# Table of change in volume per atom and distance to the site's neighbours for boron-doped crystals

For 18 boron-doped crystals, the table gives the change in volume per atom and distance to the site's neighbours as we calculate them with r2SCAN, using the unnamed code.

| crystal | crystal structure | defect | change in volume (%) | mean distance to neighbours (Å) |
|---|---|---|---|---|
| CN | Pnnm | B-doped, cell of 32 atoms | 1.3 | 1.539 |
| SiC | R3m | B-doped, cell of 40 atoms | −1.5 | 1.770 |
| Si4GeC5 | R3m | B-doped, cell of 40 atoms | −1.5 | 1.783 |
| GeO2 | Pbcn | B-doped, cell of 24 atoms | −0.7 | 1.873 |
| MgNi3C | Pm-3m | B-doped, cell of 35 atoms | 0.5 | 1.937 |
| SiGeO4 | Cmmm | B-doped, cell of 48 atoms | 0.8 | 1.965 |
| ZnS | wurtzite | B-doped, cell of 36 atoms | −2.0 | 2.005 |
| GeC | P3m1 | B-doped, cell of 40 atoms | 0.9 | 2.008 |
| TiWSi3C5 | P3m1 | B-doped, cell of 40 atoms | 0.8 | 2.018 |
| TaC | rock salt | B-doped, cell of 32 atoms | 0.5 | 2.234 |
| TaNbC2 | R-3m | B-doped, cell of 28 atoms | 0.6 | 2.248 |
| HfTa3C4 | Pm-3m | B-doped, cell of 32 atoms | 0.5 | 2.257 |
| Nb4C3 | R-3m | B-doped, cell of 28 atoms | 0.5 | 2.270 |
| Sc2C | CdI2 type | B-doped, cell of 27 atoms | 1.7 | 2.346 |
| Mo3P2C | R32 | B-doped, cell of 24 atoms | 0.6 | 2.374 |
| ZrHfC2 | R-3m | B-doped, cell of 64 atoms | 0.3 | 2.375 |
| ZnTe | zinc blende | B-doped, cell of 32 atoms | −1.7 | 2.415 |
| MgZnCdTe3 | P3m1 | B-doped, cell of 24 atoms | −2.2 | 2.446 |

The change in volume per atom is largest for B-doped Sc2C, at 1.7 %, and smallest for B-doped MgZnCdTe3, at −2.2 %. Sorting by change in volume per atom leaves the distance to the site's neighbours without a clear pattern. Averaged over the 3 crystals that contain zinc, the change in volume per atom is −2.0 %, against 0.4 % for the remaining crystals.